Each row of the table is one of 16 films with (100) faces. The columns hold surface energy and mean nearest-neighbour distance, and these were computed in SevenNet with SevenNet-l3i5.

```json
[
  {"crystal": "Ag3Sn(100)", "crystal structure": "Pmmn", "film": "7.3 Å", "surface energy (J/m²)": 0.5, "mean nearest-neighbour distance (Å)": 2.927},
  {"crystal": "La2CdCu2(100)", "crystal structure": "Cmmm", "film": "8.7 Å", "surface energy (J/m²)": 0.6, "mean nearest-neighbour distance (Å)": 2.788},
  {"crystal": "ZrGa3(100)", "crystal structure": "I4/mmm", "film": "7.8 Å", "surface energy (J/m²)": 1.2, "mean nearest-neighbour distance (Å)": 2.762},
  {"crystal": "TiGa3(100)", "crystal structure": "I4/mmm", "film": "3.7 Å", "surface energy (J/m²)": 1.2, "mean nearest-neighbour distance (Å)": 2.743},
  {"crystal": "WMo(100)", "crystal structure": "Cmmm", "film": "11.0 Å", "surface energy (J/m²)": 4.4, "mean nearest-neighbour distance (Å)": 2.695},
  {"crystal": "Cu2AuSn(100)", "crystal structure": "Ama2", "film": "6.7 Å", "surface energy (J/m²)": 0.7, "mean nearest-neighbour distance (Å)": 2.605},
  {"crystal": "ThSeO(100)", "crystal structure": "P4/nmm", "film": "10.0 Å", "surface energy (J/m²)": 0.9, "mean nearest-neighbour distance (Å)": 2.575},
  {"crystal": "Zn5TeSe4(100)", "crystal structure": "I-4m2", "film": "6.1 Å", "surface energy (J/m²)": 0.3, "mean nearest-neighbour distance (Å)": 2.455},
  {"crystal": "Co3Pd(100)", "crystal structure": "Imm2", "film": "6.4 Å", "surface energy (J/m²)": 2.3, "mean nearest-neighbour distance (Å)": 2.404},
  {"crystal": "DyCoSi(100)", "crystal structure": "Pnma", "film": "3.5 Å", "surface energy (J/m²)": 1.4, "mean nearest-neighbour distance (Å)": 2.340},
  {"crystal": "CoSbS(100)", "crystal structure": "Pmn2_1", "film": "5.4 Å", "surface energy (J/m²)": 0.8, "mean nearest-neighbour distance (Å)": 2.238},
  {"crystal": "In5AsN4(100)", "crystal structure": "Imm2", "film": "5.5 Å", "surface energy (J/m²)": 0.8, "mean nearest-neighbour distance (Å)": 2.166},
  {"crystal": "HfO2(100)", "crystal structure": "Pca2_1", "film": "10.4 Å", "surface energy (J/m²)": 1.1, "mean nearest-neighbour distance (Å)": 2.012},
  {"crystal": "ZnCdO2(100)", "crystal structure": "Pmn2_1", "film": "8.5 Å", "surface energy (J/m²)": 0.7, "mean nearest-neighbour distance (Å)": 2.009},
  {"crystal": "TiO2(100)", "crystal structure": "C2/m", "film": "11.6 Å", "surface energy (J/m²)": 0.7, "mean nearest-neighbour distance (Å)": 1.862},
  {"crystal": "GeSnO4(100)", "crystal structure": "P-42_1m", "film": "4.6 Å", "surface energy (J/m²)": 0.6, "mean nearest-neighbour distance (Å)": 1.811}
]
```

The surface energy is highest for WMo(100) (4.4 J/m²) and lowest for Zn5TeSe4(100) (0.3 J/m²). The surface energy does not follow the mean nearest-neighbour distance in any obvious way. Neither one rises or falls with the other across the table.